## A table of mean nearest-neighbour distance, formation energy and minimum direct gap for crystals of space group I-4m2

The mean nearest-neighbour distance, formation energy and minimum direct gap shown below were not measured but calculated, with PBEsol in GPAW, for 11 crystals of space group I-4m2.

<table>
<tr><th>crystal</th><th>mean nearest-neighbour distance (Å)</th><th>formation energy (eV/atom)</th><th>minimum direct gap (eV)</th></tr>
<tr><td>MgCd2Te2S</td><td>2.666</td><td>-0.583</td><td>1.093</td></tr>
<tr><td>Zn2HgTe2Se</td><td>2.587</td><td>-0.373</td><td>0.225</td></tr>
<tr><td>Cd3TeS2</td><td>2.579</td><td>-0.524</td><td>0.509</td></tr>
<tr><td>MgCd2SeS2</td><td>2.506</td><td>-0.870</td><td>1.302</td></tr>
<tr><td>Zn2CdSe3</td><td>2.477</td><td>-0.623</td><td>0.872</td></tr>
<tr><td>BeCd2Se3</td><td>2.452</td><td>-0.581</td><td>1.038</td></tr>
<tr><td>Al3As2N</td><td>2.215</td><td>-0.478</td><td>0.230</td></tr>
<tr><td>ZrGeO4</td><td>1.933</td><td>-2.530</td><td>3.350</td></tr>
<tr><td>Hf2TiSiO8</td><td>1.786</td><td>-3.209</td><td>3.780</td></tr>
<tr><td>YTaSi2O8</td><td>1.728</td><td>-3.004</td><td>3.623</td></tr>
<tr><td>ZrTiSi2O8</td><td>1.708</td><td>-2.998</td><td>2.739</td></tr>
</table>

As a rule of thumb for this table, a larger mean nearest-neighbour distance mostly comes with a higher formation energy, even if not every pair of crystals follows it. An exception can be found in MgCd2Te2S and Al3As2N. With 2.666 Å, MgCd2Te2S has a larger mean nearest-neighbour distance than Al3As2N with 2.215 Å, yet its formation energy (-0.583 eV/atom) is lower than the formation energy of Al3As2N (-0.478 eV/atom). Reading down the column, we find that the mean nearest-neighbour distance is largest for MgCd2Te2S, at 2.666 Å, and smallest for ZrTiSi2O8, at 1.708 Å.